This table covers 14 crystals of space group P-3m1. For each, it gives the refractive index, longitudinal speed of sound, birefringence and bulk modulus. We calculated them with PBEsol in VASP.

| crystal | long-wavelength refractive index | longitudinal speed of sound (km/s) | birefringence, extraordinary less ordinary index | bulk modulus (GPa) |
|---|---|---|---|---|
| ScAlCu2O4 | 2.4 | 7.0 | -0.25 | 159.80 |
| Sr2CaTe3 | 2.5 | 3.7 | 0.00 | 37.15 |
| Rb3BrCl2 | 1.6 | 2.9 | 0.00 | 15.70 |
| Al2InF9 | 1.4 | 7.4 | 0.01 | 115.04 |
| CsRb2I3 | 1.8 | 2.3 | 0.00 | 13.34 |
| Cs3Br2Cl | 1.8 | 2.6 | 0.00 | 16.61 |
| Cs2BrCl | 1.6 | 2.5 | 0.00 | 13.63 |
| LiGaS2 | 2.7 | 5.3 | -0.26 | 59.77 |
| Al2GaF9 | 1.4 | 8.2 | 0.00 | 127.12 |
| ZnCdC2N4 | 2.2 | 5.6 | 0.80 | 108.36 |
| Mg3ZnGe2O8 | 1.9 | 6.5 | 0.01 | 121.09 |
| YbYAl2O6 | 2.0 | 7.2 | -0.05 | 190.59 |
| ScInW2O8 | 1.9 | 3.5 | -0.09 | 39.09 |
| Sr3ZrTi2O9 | 2.4 | 7.8 | 0.00 | 175.37 |

Of all crystals here, Al2GaF9 has the highest longitudinal speed of sound, with 8.2 km/s. At the other end is CsRb2I3, with 2.3 km/s. The longitudinal speed of sound and the bulk modulus tend to rise together. A higher longitudinal speed of sound usually goes with a higher bulk modulus.

Al2GaF9 and YbYAl2O6 go against this trend. Al2GaF9 has the higher longitudinal speed of sound of the two, 8.2 km/s against 7.2 km/s. Yet its bulk modulus is lower: 127.12 GPa against 190.59 GPa. A mean longitudinal speed of sound of 2.5 km/s holds for the 3 crystals that contain caesium. The other crystals have a mean longitudinal speed of sound of 5.9 km/s. Some of these crystals exist only on paper. Calculations of this kind do not show which of them can be made.